Here we list band gap, formation energy and effective electron mass for 17 crystals of space group P1. The calculations used LDA and were run in SIESTA. The mean atomic mass is given by the formula of each crystal. It is not a result of the calculations.

```
crystal       band gap (eV)  formation energy (eV/atom)  mean atomic mass (u)  electron mass (mₑ)
SnPb2O4                1.82                      -1.446                  85.3               1.037
AlGa2In2As5            0.42                      -0.318                  77.1               0.027
Ga4In4As3P5            0.55                      -0.268                  69.9               0.047
Al3Ga4As7              1.15                      -0.400                  63.2               0.068
Ga6As3PN2              0.99                      -0.435                  58.5               0.092
SiGe3Se4S4             1.35                      -0.402                  57.5               0.522
SiGeSe2S2              1.31                      -0.474                  53.8               0.506
Si3GeSe4S4             1.65                      -0.538                  50.1               0.631
YSc2InN4               0.63                      -1.866                  43.7               0.267
Nb2SbAsO8              1.69                      -2.363                  42.5               1.998
Sc2TaNbO8              2.69                      -3.635                  41.0               1.404
YSc2GaN4               0.53                      -1.911                  38.1               0.274
AlGa6InO12             2.21                      -2.256                  37.6               0.246
Si2Ge3SnN8             2.21                      -0.688                  36.1               0.293
Mg4SiGe2SnN8           2.70                      -1.084                  31.3               0.267
Mg4Si2GeSnN8           2.98                      -1.261                  28.5               0.310
ScAl6GaN8              3.95                      -1.794                  24.3               0.320
```

ScAl6GaN8 has the largest band gap in the table, 3.95 eV. AlGa2In2As5 has the smallest band gap, 0.42 eV. Crystals with a higher mean atomic mass mostly have a smaller band gap. There are exceptions. SnPb2O4 is an exception. Its mean atomic mass is higher than that of YSc2GaN4 (85.3 u against 38.1 u). Yet its band gap is larger: 1.82 eV against 0.53 eV. The 5 crystals that contain arsenic have a mean band gap of 0.96 eV. The others have a mean of 2.00 eV. A similar mean atomic mass does not mean a similar band gap. YSc2GaN4 and AlGa6InO12 have 38.1 u and 37.6 u, but 0.53 eV and 2.21 eV.